### Calculated density of states near the Fermi level and formation energy for crystals of space group P4/mmm

This entry gives density of states near the Fermi level and formation energy for 10 crystals of space group P4/mmm. The values come from r2SCAN calculations in the unnamed code.

| crystal | DOS within 0.2 eV of the Fermi level (states/eV per atom) | formation energy (eV/atom) |
|---|---|---|
| ReMoO6 | 0.157 | −1.8886 |
| WMoGe4 | 0.194 | 0.0125 |
| Al4Ni3Ag | 0.323 | −0.4785 |
| ZrTi2NbN4 | 0.393 | −1.6954 |
| Ca2Ni2O5 | 0.409 | −1.9395 |
| Zr4AgAu | 0.488 | −0.2838 |
| Ti5Ir3 | 0.590 | −0.8153 |
| WMoS6 | 0.604 | −0.0615 |
| TiAl3 | 0.710 | −0.1841 |
| Ta2AlRu3 | 0.767 | −0.6058 |

There is no clear link between density of states near the Fermi level and formation energy here. The density of states near the Fermi level of Ta2AlRu3 is 0.767 states/eV per atom, the highest here. The density of states near the Fermi level of ReMoO6 is 0.157 states/eV per atom, the lowest here.